**Table of mean nearest-neighbour distance and formation energy for crystals that contain molybdenum**

For 9 crystals that contain molybdenum the mean nearest-neighbour distance and formation energy were computed with r2SCAN, using the unnamed plane-wave code, and the results are listed below. The mean atomic mass in the table is not a calculated result. It follows directly from the formula.

\begin{tabular}{lrrrr}
\hline
crystal & structure & mean atomic mass (u) & mean nearest-neighbour distance (Å) & formation energy (eV/atom) \\
\hline
NbCo6Mo & P4/mmm & 68 & 2.5262 & 0.08 \\
ZrHfTi3MoN6 & Cm & 49 & 2.1205 & -1.64 \\
Nb2Co3Mo & R-3m & 76 & 2.5477 & 0.02 \\
TiMo2SnS8 & C2/m & 51 & 2.4307 & -0.80 \\
Hf2NbMoN4 & I-4m2 & 75 & 2.2049 & -1.28 \\
WMoO4 & P-42\_1m & 57 & 1.9789 & -2.09 \\
TiMoC2 & P3m1 & 42 & 2.0490 & -0.20 \\
NbPt2Mo5 & P-4m2 & 120 & 2.5747 & -0.17 \\
Ru6MoSi6 & P6/mmm & 67 & 2.4129 & -0.24 \\
\hline
\end{tabular}

Of all the entries, NbPt2Mo5 comes out with the largest mean nearest-neighbour distance (2.5747 Å) and WMoO4 with the smallest (1.9789 Å). If you compare mean nearest-neighbour distances and mean atomic masses, the crystals with the larger mean nearest-neighbour distances mostly also have the higher mean atomic masses. ZrHfTi3MoN6 and WMoO4 are a case where the trend breaks. Although ZrHfTi3MoN6 has the larger mean nearest-neighbour distance, at 2.1205 Å versus 1.9789 Å, its mean atomic mass is lower, at 49 u versus 57 u.